The following table brings together 14 point defects in crystals that contain zirconium, with outward shift of the neighbours and defect formation energy for each, as calculated with PET-OMat-S+D3(BJ) in the program UPET.

| crystal | crystal structure | defect | mean outward shift of neighbours (Å) | defect formation energy (eV) |
|---|---|---|---|---|
| ZrHf2Se2S4 | C2/m | S-on-Se antisite, cell of 27 atoms | −0.034 | −0.54 |
| ZrO2 | Pbcn | O vacancy, cell of 23 atoms | −0.029 | 1.35 |
| ZrSnSeS3 | P3m1 | S-on-Se antisite, cell of 24 atoms | −0.027 | −0.49 |
| ZrSn2Se2S4 | P3m1 | S-on-Se antisite (next to 3 Sn), cell of 36 atoms | −0.019 | −0.33 |
| ZrTiS4 | P-3m1 | Ti vacancy, cell of 23 atoms | −0.016 | 7.63 |
| ZrHfO4 | I4_1/a | Zr-on-Hf antisite, cell of 24 atoms | 0.014 | 0.28 |
| ZrSiS | P4/nmm | S-on-Si antisite, cell of 24 atoms | 0.024 | 0.07 |
| ZrHfSe3S | P3m1 | Se-on-S antisite, +0.75% biaxial strain in the (0001) plane, cell of 24 atoms | 0.035 | 0.49 |
| ZrSn4S10 | P-3m1 | S vacancy (site 3 of 5), cell of 44 atoms | 0.045 | 1.72 |
| ZrNCl | R-3m | Zr vacancy, cell of 23 atoms | 0.084 | 12.46 |
| Ba2ZrTiO6 | Fm-3m | Ti vacancy, cell of 39 atoms | 0.107 | 15.09 |
| BaZrO3 | cubic perovskite | Ba vacancy, cell of 39 atoms | 0.107 | 8.57 |
| Zr2HfSe3S3 | P3m1 | Zr vacancy (site 1 of 2), cell of 35 atoms | 0.172 | 6.49 |
| Ca4ZrHf3S12 | Pm | S vacancy (site 10 of 12), cell of 39 atoms | 0.442 | 3.71 |

As a rule, crystals with a larger outward shift of the neighbours here also have a higher defect formation energy, though the pattern is not without exceptions. The S vacancy in Ca4ZrHf3S12 and the Zr vacancy in ZrNCl go against the tendency: the S vacancy in Ca4ZrHf3S12 has the larger outward shift of the neighbours of the two (0.442 Å against 0.084 Å), while its defect formation energy is lower (3.71 eV against 12.46 eV).